Computed ionisation energy, mean nearest-neighbour distance and minimum direct gap across a set of films with (10-11) faces

The table below lists the ionisation energy, mean nearest-neighbour distance and minimum direct gap of 10 films with (10-11) faces, all calculated with HSE06 in the unnamed plane-wave code.

```
crystal          crystal structure    film  ionisation energy (eV)  mean nearest-neighbour distance (Å)  minimum direct gap (eV)
SrMg2As2(10-11)              P-3m1  10.1 Å                     4.2                               2.7405                     2.17
CaSnO3(10-11)                  R-3  18.2 Å                     6.0                               2.0758                     3.84
MgZn2N2(10-11)               P-3m1   7.7 Å                     4.4                               2.0695                     1.44
SrTa2O6(10-11)               P-31m  10.4 Å                     8.2                               1.9667                     6.08
Sc6TeO12(10-11)                R-3  11.8 Å                     7.2                               1.9516                     4.76
TiZnO3(10-11)                  R-3  16.7 Å                     7.7                               1.8729                     4.69
MgGeO3(10-11)                  R-3  16.4 Å                     7.0                               1.8661                     4.35
ZrGe2O6(10-11)               P-31m  12.4 Å                     8.2                               1.8627                     5.09
ZnGeO3(10-11)                  R-3  16.5 Å                     8.1                               1.8529                     3.62
Hf2CN4(10-11)                P-3m1  11.3 Å                     6.2                               1.7078                     3.95
```

The crystals SrTa2O6(10-11) and ZnGeO3(10-11) have almost the same ionisation energy, 8.2 eV and 8.1 eV, but clearly different values of minimum direct gap, 6.08 eV and 3.62 eV. Crystals with a higher ionisation energy tend to have a larger minimum direct gap as well. This does not hold for ZnGeO3(10-11) compared with MgGeO3(10-11). With a higher ionisation energy, 8.1 eV versus 7.0 eV, ZnGeO3(10-11) nonetheless has a smaller minimum direct gap, 3.62 eV versus 4.35 eV. A mean ionisation energy of 7.5 eV is found for the 7 entries that contain oxygen, while the remaining entries give 4.9 eV.